### Calculated density of states near the Fermi level, maximum atomic spin moment and degree of spin polarisation near the Fermi level of crystals that contain oxygen

Below you will find 8 crystals that contain oxygen, together with their density of states near the Fermi level, maximum atomic spin moment and degree of spin polarisation near the Fermi level. These numbers were calculated using SIESTA and vdW-DF-cx.

| crystal | DOS within 0.2 eV of the Fermi level (states/eV per atom) | max. spin moment of an atom (μB) | degree of spin polarisation (%) |
|---|---|---|---|
| CaCoO2 (P4/mmm) | 0.77 | 1.599 | 74.2 |
| TiGa3O6 (R3) | 0.38 | 0.720 | 92.0 |
| Mg2Co3O5 (I-4m2) | 0.69 | 2.310 | 36.3 |
| CrO2 (P4_2/mnm) | 0.24 | 2.023 | 100.0 |
| FeRuBi2O6 (C2/m) | 0.66 | 3.033 | 30.4 |
| ScFeBi2O6 (C2/m) | 0.48 | 2.243 | 77.0 |
| MnZnO2 (P-6m2) | 0.15 | 4.503 | 80.5 |
| TiAl3O6 (R3) | 0.47 | 0.853 | 100.0 |

The highest density of states near the Fermi level in this table is that of CaCoO2, 0.77 states/eV per atom, while the lowest is that of MnZnO2, 0.15 states/eV per atom. As a rule, crystals with a higher degree of spin polarisation near the Fermi level have a lower density of states near the Fermi level, though there are exceptions. Not every pair follows this. The density of states near the Fermi level of TiAl3O6 (0.47 states/eV per atom) is higher than that of MnZnO2 (0.15 states/eV per atom), even though TiAl3O6 has a higher degree of spin polarisation near the Fermi level, 100.0 % against 80.5 %. The same thing happens with CaCoO2 and FeRuBi2O6. Although CaCoO2 has a higher degree of spin polarisation near the Fermi level than FeRuBi2O6 (74.2 % versus 30.4 %), its density of states near the Fermi level is higher (0.77 states/eV per atom versus 0.66 states/eV per atom).